With r2SCAN+rVV10 in VASP, the volume per atom and effective hole mass were calculated for 8 crystals that contain tungsten. The results are listed in the table.

```json
[
  {"crystal": "WMoSe3S", "structure": "P3m1", "volume per atom (Å³)": 20.0, "hole mass (mₑ)": 0.86},
  {"crystal": "WMoSe2S2", "structure": "P-6m2", "volume per atom (Å³)": 19.3, "hole mass (mₑ)": 0.78},
  {"crystal": "Hg2WO4", "structure": "C2/c", "volume per atom (Å³)": 16.1, "hole mass (mₑ)": 0.59},
  {"crystal": "WMoSe4", "structure": "C2/m", "volume per atom (Å³)": 20.7, "hole mass (mₑ)": 0.90},
  {"crystal": "W2Se3S", "structure": "Cm", "volume per atom (Å³)": 20.1, "hole mass (mₑ)": 0.81},
  {"crystal": "W2Te2SeS", "structure": "P3m1", "volume per atom (Å³)": 22.3, "hole mass (mₑ)": 0.90},
  {"crystal": "WSeS", "structure": "P6_3mc", "volume per atom (Å³)": 19.4, "hole mass (mₑ)": 0.73},
  {"crystal": "W2TeS3", "structure": "Pmc2_1", "volume per atom (Å³)": 20.1, "hole mass (mₑ)": 0.86}
]
```

In most cases, a larger volume per atom goes with a larger effective hole mass. Exceptions may occur. One exception is W2Se3S compared with WMoSe3S: W2Se3S has the larger volume per atom of the two (20.1 Å³ against 20.0 Å³), yet its effective hole mass is smaller (0.81 mₑ against 0.86 mₑ). At the top of the range in volume per atom stands W2Te2SeS, with 22.3 Å³. At the bottom stands Hg2WO4, with 16.1 Å³.